**Films with (100) faces: mean nearest-neighbour distance, work function and density of states near the Fermi level**

For each of 8 films with (100) faces, the table gives mean nearest-neighbour distance, work function and density of states near the Fermi level. Values are results of PBEsol calculations carried out with the unnamed code.

```
crystal          crystal structure                     film  mean nearest-neighbour distance (Å)  work function (eV)  DOS within 0.2 eV of the Fermi level (states/eV per atom)
Ta6Nb(100)                    C2/m                   10.3 Å                                2.749               4.184                                                        1.3
HfTa5Nb(100)                     –  10 Å, Hf at the surface                                2.783               3.748                                                        1.4
ZrTa5Nb(100)                     –  10 Å, Zr at the surface                                2.781               3.653                                                        1.3
Hf2TiN3(100)                P2_1/m                   16.2 Å                                2.125               4.001                                                        0.4
LaMg4ScZn4(100)                  –   9 Å, Sc at the surface                                2.683               3.610                                                        0.7
Ta5NbV(100)                      –   10 Å, V at the surface                                2.699               4.196                                                        1.3
LaYMg4Zn4(100)                   –    9 Å, Y at the surface                                2.702               3.549                                                        0.7
Ir2Ru5B14(100)                   –  10 Å, Ir at the surface                                1.896               5.289                                                        0.3
```

- In general, the mean nearest-neighbour distance is larger where the density of states near the Fermi level is higher. The relation is a tendency, not a rule.
- The tendency does not hold for Ta5NbV(100) compared with LaYMg4Zn4(100). With a higher density of states near the Fermi level (1.3 states/eV per atom, against 0.7 states/eV per atom for LaYMg4Zn4(100)), Ta5NbV(100) has a smaller mean nearest-neighbour distance, 2.699 Å against 2.702 Å.
- The 4 crystals that contain niobium have a mean density of states near the Fermi level of 1.3 states/eV per atom. For the others the mean is 0.5 states/eV per atom.
- Of the crystals listed, HfTa5Nb(100) has the highest density of states near the Fermi level, at 1.4 states/eV per atom, and Ir2Ru5B14(100) the lowest, at 0.3 states/eV per atom.